## Density and basal-plane Drude plasma energy in crystals that contain nickel

For 10 crystals that contain nickel, the table gives the density and basal-plane Drude plasma energy as calculated with PBEsol in VASP.

| crystal | structure | density (g/cm³) | basal-plane Drude plasma energy (eV) |
|---|---|---|---|
| CoNi2Cu | I-4m2 | 9.4 | 6.0 |
| Ni2PdPt | I-4m2 | 13.7 | 5.8 |
| Ta2Ni | I4/mcm | 15.3 | 3.7 |
| TiCoNiCu | P4mm | 8.1 | 2.4 |
| FeCo2Ni | P-6m2 | 9.2 | 5.7 |
| CoNi2Cu | P-6m2 | 9.4 | 6.4 |
| InNi3PdBi | P3m1 | 11.4 | 5.0 |
| FeCoNi2 | R-3m | 9.1 | 6.5 |
| LuNi2SiB2 | I4/mmm | 7.7 | 4.8 |
| AlNiRuMo | P4mm | 9.0 | 5.4 |

The basal-plane Drude plasma energy is highest for FeCoNi2 and lowest for TiCoNiCu: 6.5 eV against 2.4 eV. Across the table, the density and the basal-plane Drude plasma energy vary without a clear pattern between them. Whether all of these crystals can be made remains open, since calculations of this kind do not settle it. Some exist only on paper.